### Density, elastic constant C33 and volume per atom in a set of crystals of space group P-6m2

Here we have 17 crystals of space group P-6m2, and for each of them the density, elastic constant C33 and volume per atom as calculated with PBE+D3(BJ). The calculations were run in GPAW 26.7.0.

| crystal | density (g/cm³) | C33 (GPa) | volume per atom (Å³) |
|---|---|---|---|
| WTeSe | 9.894 | 68.20 | 21.8 |
| ReSeS | 9.282 | 72.86 | 17.7 |
| WMoO4 | 8.307 | 59.00 | 11.5 |
| WMoTe2S2 | 8.132 | 70.34 | 20.4 |
| WMoSe2S2 | 7.514 | 68.08 | 18.5 |
| WMoS4 | 6.517 | 66.19 | 17.3 |
| WMo3S8 | 5.827 | 64.52 | 17.3 |
| HfMoS4 | 5.791 | 56.40 | 19.2 |
| InTe | 5.790 | 34.34 | 34.8 |
| GaInTe2 | 5.683 | 37.16 | 32.1 |
| InSe | 5.542 | 36.67 | 29.0 |
| GaInTeSe | 5.482 | 37.67 | 29.6 |
| GaSe | 5.031 | 36.22 | 24.5 |
| Mo3SnS8 | 5.004 | 57.19 | 18.3 |
| GaInSeS | 4.848 | 39.07 | 25.3 |
| Al2TeSe | 3.943 | 36.53 | 27.4 |
| B4PN3 | 2.272 | 30.08 | 10.6 |

The elastic constant C33 and the density tend to move together. A higher elastic constant C33 usually comes with a higher density, but not in every case. One exception is GaInSeS compared with InTe. Although the elastic constant C33 of GaInSeS is higher, at 39.07 GPa against 34.34 GPa, its density of 4.848 g/cm³ is lower than the 5.790 g/cm³ of InTe. Averaged over the 6 crystals that contain tungsten, the elastic constant C33 comes to 66.06 GPa. For the remaining crystals the mean is 43.11 GPa. Of all the crystals listed, ReSeS has the highest elastic constant C33 (72.86 GPa) and B4PN3 the lowest (30.08 GPa).